**Computed volume per atom, estimated Vickers hardness and bulk modulus for crystals of space group P-43m**

This section records the volume per atom, estimated Vickers hardness and bulk modulus calculated for 14 crystals of space group P-43m. All values came from PET-MAD-S 1.6 calculations carried out in UPET.

| crystal | volume per atom (Å³) | estimated Vickers hardness (GPa) | bulk modulus (GPa) |
|---|---|---|---|
| InB3N4 | 8.0 | 19.81 | 288 |
| Al3GaP4 | 20.5 | 7.23 | 80 |
| In4AsP3 | 26.4 | 4.26 | 62 |
| B4SbAs3 | 14.8 | 16.35 | 123 |
| Ga4As3N | 19.4 | 6.84 | 82 |
| GaAl3As4 | 22.9 | 6.02 | 67 |
| GaIn3Sb4 | 33.4 | 3.27 | 44 |
| GaIn3As4 | 27.0 | 4.32 | 57 |
| In4Sb3P | 32.4 | 3.22 | 47 |
| Ga3InSb4 | 30.4 | 3.88 | 46 |
| Si3Ge5 | 21.8 | 6.78 | 75 |
| Si7C | 17.2 | 10.09 | 106 |
| SiC7 | 6.9 | 53.99 | 361 |
| SiSn3C4 | 14.5 | 15.66 | 160 |

On the whole, where the estimated Vickers hardness was higher, the volume per atom was smaller. Compared with Ga4As3N, Al3GaP4 had a higher estimated Vickers hardness, 7.23 GPa against 6.84 GPa, and yet a larger volume per atom, 20.5 Å³ against 19.4 Å³, contrary to the tendency. The highest estimated Vickers hardness in the table was that of SiC7 (53.99 GPa), and the lowest was that of In4Sb3P (3.22 GPa).